This section collects density and mean nearest-neighbour distance for 7 crystals that contain silver. The values are results of PET-OMat-S calculations carried out with UPET 0.3.1.

| crystal | structure | density (g/cm³) | mean nearest-neighbour distance (Å) |
|---|---|---|---|
| YAgO3 | P6_3cm | 5.794 | 2.104 |
| CuAgHgGeSe4 | I-4 | 6.148 | 2.493 |
| In2CuAgAu | P3m1 | 9.836 | 2.733 |
| CuAgPt | half-Heusler | 11.898 | 2.552 |
| CoCu4Ag3 | Pmm2 | 9.431 | 2.633 |
| CdAg2GeSe4 | I-42m | 5.440 | 2.522 |
| CaAgPt4 | Cmmm | 13.114 | 2.713 |

When the crystals are compared pairwise, the one with the higher density mostly has the larger mean nearest-neighbour distance too. Against this trend, YAgO3 has a higher density than CdAg2GeSe4 (5.794 g/cm³ versus 5.440 g/cm³), and still the mean nearest-neighbour distance of YAgO3 is smaller: 2.104 Å against 2.522 Å. The highest density in the table belongs to CaAgPt4, at 13.114 g/cm³, and the lowest to CdAg2GeSe4, at 5.440 g/cm³.